Computed bulk modulus, density and transverse speed of sound of selected crystals that contain tungsten

Listed below are the calculated bulk modulus, density and transverse speed of sound of 11 crystals that contain tungsten. The calculations were done with PET-OMAD-S in UPET.

<table>
<tr><th>crystal</th><th>structure</th><th>bulk modulus (GPa)</th><th>density (g/cm³)</th><th>transverse speed of sound (km/s)</th></tr>
<tr><td>Mg6WSeO12</td><td>R-3</td><td>140</td><td>4.728</td><td>3.99</td></tr>
<tr><td>Al5W</td><td>P6_322</td><td>141</td><td>5.837</td><td>4.13</td></tr>
<tr><td>CaZnW2O8</td><td>P2</td><td>114</td><td>6.966</td><td>2.04</td></tr>
<tr><td>WPbSe4</td><td>I4_1/a</td><td>37</td><td>7.017</td><td>1.17</td></tr>
<tr><td>VW4Si10</td><td>I4/mmm</td><td>206</td><td>8.940</td><td>4.28</td></tr>
<tr><td>TaWO4</td><td>Cmmm</td><td>277</td><td>10.480</td><td>3.40</td></tr>
<tr><td>WSi</td><td>WC type</td><td>222</td><td>12.084</td><td>2.82</td></tr>
<tr><td>TaNb2W3C5</td><td>Cm</td><td>309</td><td>13.164</td><td>3.52</td></tr>
<tr><td>TiW4</td><td>R-3m</td><td>250</td><td>16.667</td><td>2.36</td></tr>
<tr><td>W2C</td><td>Pnnm</td><td>328</td><td>17.082</td><td>2.87</td></tr>
<tr><td>PtIrW2</td><td>Pmm2</td><td>327</td><td>21.068</td><td>2.74</td></tr>
</table>

The highest bulk modulus in the table belongs to W2C, with 328 GPa, and the lowest bulk modulus to WPbSe4, with 37 GPa. Looking down the table, one sees that the density mostly follows the bulk modulus: crystals with a higher bulk modulus usually have a higher density. The trend does not hold for Mg6WSeO12 and WPbSe4. Although Mg6WSeO12 has the higher bulk modulus of the two (140 GPa against 37 GPa), its density is lower than that of WPbSe4 (4.728 g/cm³ against 7.017 g/cm³).